This table brings together the volume per atom and density of 12 crystals that contain platinum. The numbers come from calculations with PET-OMat-S in UPET. Unlike the other columns, the mean atomic mass is taken straight from the formula.

```
crystal     structure  mean atomic mass (u)  volume per atom (Å³)  density (g/cm³)
Pt8SeS7            P1                   117                17.854            10.84
ZnPt          WC type                   130                14.983            14.43
Al2CoPt2         Imm2                   101                14.112            11.84
Cr3Pt        P6_3/mmc                    88                12.762            11.42
AlAgPtRu     P4_2/mmc                   108                15.166            11.80
Pt2MoSnS8        C2/m                    72                22.088             5.40
Co4PdPt3         Pmmm                   116                13.402            14.36
FeCo6Pt7       P4/mmm                   127                13.524            15.57
PdPtSn2        Pmn2_1                   135                19.932            11.22
FePtB2         Pmc2_1                    68                 9.452            11.97
Fe2NiPt          Pmm2                    91                12.653            11.99
Ti2PdPtGe2      P-4m2                    90                17.772             8.45
```

Crystals with a higher density mostly have a smaller volume per atom, though the trend is not strict. Compare ZnPt with Cr3Pt: the density is higher for ZnPt (14.43 g/cm³ against 11.42 g/cm³), while the volume per atom is larger (14.983 Å³ against 12.762 Å³). ZnPt is the denser of the two even though it has the larger volume per atom. The reason is that its atoms are heavier on average, at 130 u against 88 u for Cr3Pt. The volume per atom spans from 9.452 Å³ for FePtB2 up to 22.088 Å³ for Pt2MoSnS8. AlAgPtRu and FePtB2 have nearly the same density (11.80 g/cm³ and 11.97 g/cm³), but their values of volume per atom differ clearly: 15.166 Å³ against 9.452 Å³.